# Computed mean nearest-neighbour distance, Young's modulus and Debye temperature of crystals of the NiAs type

The table below lists the mean nearest-neighbour distance, Young's modulus and Debye temperature of 8 crystals of the NiAs type, all calculated with SevenNet-0 in SevenNet 0.13.0.

```
crystal	mean nearest-neighbour distance (Å)	Young's modulus (GPa)	elastic Debye temperature (K)
NbN	2.225	362.57	623.0
WN	2.201	356.43	442.4
FePd	2.661	126.40	307.2
ScTe	2.949	63.59	233.8
RhTe	2.752	65.92	195.2
NiTe	2.653	33.95	151.8
GaAs	2.707	15.70	118.2
PdTe	2.822	19.17	104.5
```

Taken as a whole, the entries with a higher Young's modulus also show a higher Debye temperature in most cases. A case that does not fit is the comparison of RhTe (Young's modulus 65.92 GPa, Debye temperature 195.2 K) with ScTe (Young's modulus 63.59 GPa, Debye temperature 233.8 K), where the higher Young's modulus is accompanied by a lower Debye temperature. The Young's moduli range from 15.70 GPa for GaAs to 362.57 GPa for NbN.